### Crystals that contain zinc: formation energy, volume per atom and band gap

Each row is one of 7 crystals that contain zinc. The columns hold formation energy, volume per atom and band gap. The values come from r2SCAN calculations run in the unnamed plane-wave code.

| crystal | formation energy (eV/atom) | volume per atom (Å³) | band gap (eV) |
|---|---|---|---|
| Zn2Si2Sb3As (C2) | −0.072 | 25.86 | 0.778 |
| Zn6Se5S (P31m) | −0.865 | 22.20 | 2.024 |
| Zn2SeS (Cm) | −0.914 | 21.11 | 2.300 |
| MgZnS2 (R3m) | −1.317 | 21.08 | 3.012 |
| ZnSe (NiAs type) | −0.515 | 18.96 | 0.000 |
| Zn2Ge3 (C2/m) | 0.310 | 17.60 | 0.000 |
| ZnBe6Ni (R-3m) | −0.081 | 8.86 | 0.000 |

The formation energy ranges from −1.317 eV/atom for MgZnS2 to 0.310 eV/atom for Zn2Ge3. Crystals with a larger band gap mostly have a lower formation energy.

Compare Zn2Si2Sb3As with ZnSe. The band gap of Zn2Si2Sb3As, 0.778 eV, is larger than the 0.000 eV of ZnSe. The formation energy of Zn2Si2Sb3As, −0.072 eV/atom, is higher than the −0.515 eV/atom of ZnSe. This goes against the tendency. The 3 crystals that contain sulfur have a mean formation energy of −1.032 eV/atom. The others have a mean of −0.089 eV/atom.